The table lists the mean nearest-neighbour distance, density of states near the Fermi level and formation energy of 10 crystals that contain nickel. All values were calculated with LDA in CP2K 2026.2.

```
crystal                mean nearest-neighbour distance (Å)  DOS within 0.2 eV of the Fermi level (states/eV per atom)  formation energy (eV/atom)
CoNi3Si3Ge (Pm)                                       2.25                                                      0.285                      -0.489
CoNiSi2P2 (R3m)                                       2.28                                                      0.413                      -0.314
Mg3Ni4Si3 (Pm)                                        2.35                                                      0.261                      -0.351
Al4CoNi (R-3m)                                        2.40                                                      0.508                      -0.379
NaLaNi4Si2 (P-6m2)                                    2.42                                                      0.680                      -0.396
ZnCo3NiCu3 (P-6m2)                                    2.44                                                      0.765                       0.074
MgNiAs (half-Heusler)                                 2.46                                                      0.509                      -0.351
In2Ni3Cu3 (Pmm2)                                      2.51                                                      0.499                      -0.067
In2NiCu4Ag (Pm)                                       2.57                                                      0.369                      -0.006
NiMo (P4/mmm)                                         2.59                                                      1.020                      -0.015
```

There is a trend in the table. Crystals with a higher formation energy tend to have a larger mean nearest-neighbour distance. CoNiSi2P2 and NaLaNi4Si2 go against this trend. The formation energy of CoNiSi2P2 is higher (-0.314 eV/atom against -0.396 eV/atom). But its mean nearest-neighbour distance is smaller (2.28 Å against 2.42 Å). Of the crystals in the table, 3 contain copper. On average, their formation energy is 0.000 eV/atom. For the remaining ones it is -0.328 eV/atom.

We cannot tell from these calculations whether every crystal here can be made. Some are only on paper.